Hydrogen interstitials: defect formation energy, density of states near the Fermi level and maximum shift of a host atom

We look at 16 hydrogen interstitials. Their defect formation energy, density of states near the Fermi level and maximum shift of a host atom were calculated with PBEsol. The code was the unnamed code.

| crystal | crystal structure | defect | defect formation energy (eV) | DOS within 0.4 eV of the Fermi level (states/eV per atom) | max. shift of a host atom (Å) |
|---|---|---|---|---|---|
| Cr3B2 | P4/mbm | H interstitial, cell of 31 atoms | 0.57 | 0.77 | 0.2 |
| CrSi | P2_13 | H interstitial, cell of 33 atoms | -0.01 | 0.96 | 0.1 |
| NbO | Pm-3m | H interstitial, cell of 25 atoms | -0.50 | 0.37 | 0.0 |
| Hf6C5 | C2/m | H interstitial, cell of 34 atoms | -0.88 | 0.24 | 0.0 |
| ZrReSi | P-62m | H interstitial, cell of 28 atoms | -0.10 | 0.20 | 0.1 |
| Zr5C3N2 | R-3m | H interstitial, cell of 41 atoms | 0.89 | 0.24 | 0.1 |
| ZnAgPt2 | Pmmm | H interstitial, +1% biaxial strain in the (100) plane, cell of 33 atoms | -0.14 | 0.34 | 0.1 |
| Ti4TaC4 | I4/m | H interstitial, cell of 37 atoms | -0.80 | 0.37 | 0.0 |
| AuPd2Te6 | P-31m | H interstitial, cell of 28 atoms | 0.84 | 0.51 | 0.4 |
| AlP | NiAs type | H interstitial, cell of 49 atoms | 0.74 | 0.14 | 0.2 |
| HfRu | Cmmm | H interstitial, −2% biaxial strain in the (110) plane, cell of 33 atoms | 0.40 | 0.30 | 0.1 |
| Ti | fcc | H interstitial, cell of 37 atoms | -0.82 | 1.58 | 0.0 |
| ZrHfCN | R3m | H interstitial, cell of 29 atoms | 1.17 | 0.23 | 0.1 |
| MnSe2 | Pa-3 | H interstitial, cell of 25 atoms | 0.31 | 0.67 | 0.1 |
| W | bcc | H interstitial, cell of 33 atoms | 0.78 | 0.48 | 0.1 |
| ZrH | P4_2/mmc | H interstitial, cell of 33 atoms | 0.11 | 0.53 | 0.0 |

The H interstitial in Ti has the highest density of states near the Fermi level, at 1.58 states/eV per atom. The H interstitial in AlP has the lowest, at 0.14 states/eV per atom. Knowing the density of states near the Fermi level of a crystal here does not help to guess its defect formation energy.